**Table of minimum optical phonon frequency, elastic constant C44 and Debye temperature for crystals that contain carbon**

The following values of minimum optical phonon frequency, elastic constant C44 and Debye temperature for 11 crystals that contain carbon are calculated, not measured. The calculations used MACE-MPA-0 as implemented in MACE.

```
crystal    structure  min. optical phonon at Γ (cm⁻¹)  C44 (GPa)  elastic Debye temperature (K)
ZrVCN         P4/mmm                              129     121.92                            715
NbSi6C7          R3m                               82     108.87                            874
VGaC2         P6_3mc                               78      53.92                            512
Li4CS6O         P31m                               77      17.73                            416
TiTa2SiC2       I4mm                               71      45.88                            407
TaNb4C2N3      P-6m2                               65      82.63                            548
GePb4C3        P-43m                               64      37.45                            204
Hf5CO4          R-3m                               53      89.63                            372
Zr4AlC3     P6_3/mmc                               49     125.43                            617
Ga4C            R-3m                               20      17.40                            225
ZnCS3           R-3c                              −35      14.44                            298
```

On the whole, the elastic constant C44 tends to be higher where the Debye temperature is higher. NbSi6C7 and Zr4AlC3 run against this trend. The Debye temperature of NbSi6C7 is higher (874 K versus 617 K), while its elastic constant C44 is lower (108.87 GPa versus 125.43 GPa). Of the crystals listed, Zr4AlC3 has the highest elastic constant C44 (125.43 GPa) and ZnCS3 the lowest (14.44 GPa). Negative frequencies in the table stand for imaginary modes. Where one appears, the structure is unstable as given.